Below, 8 sheets that contain bromine are listed together with their energy above the bulk and minimum direct gap. All values were computed in the unnamed code with r2SCAN+rVV10.

```
crystal              form  energy above the bulk (J/m²)  minimum direct gap (eV)
Ti2BrN2Cl        2 layers                         0.257                    0.524
MoTe4Br      single layer                         0.305                    1.330
NaLiNb2Br12  single layer                         0.267                    1.727
GeSnI2Br2        3 layers                         0.203                    2.040
HfBrN            2 layers                         0.236                    2.522
LiBiBr2Cl2       3 layers                         0.237                    3.302
PbBr2        single layer                         0.173                    3.605
AlBr3            3 layers                         0.208                    4.397
```

With 0.305 J/m², MoTe4Br has the highest energy above the bulk of all entries, whereas the energy above the bulk of PbBr2, 0.173 J/m², is the lowest. A higher energy above the bulk is, for most entries, accompanied by a smaller minimum direct gap. Compared with GeSnI2Br2, LiBiBr2Cl2 combines a higher energy above the bulk (0.237 J/m² versus 0.203 J/m²) with a larger minimum direct gap (3.302 eV versus 2.040 eV), contrary to the tendency stated above.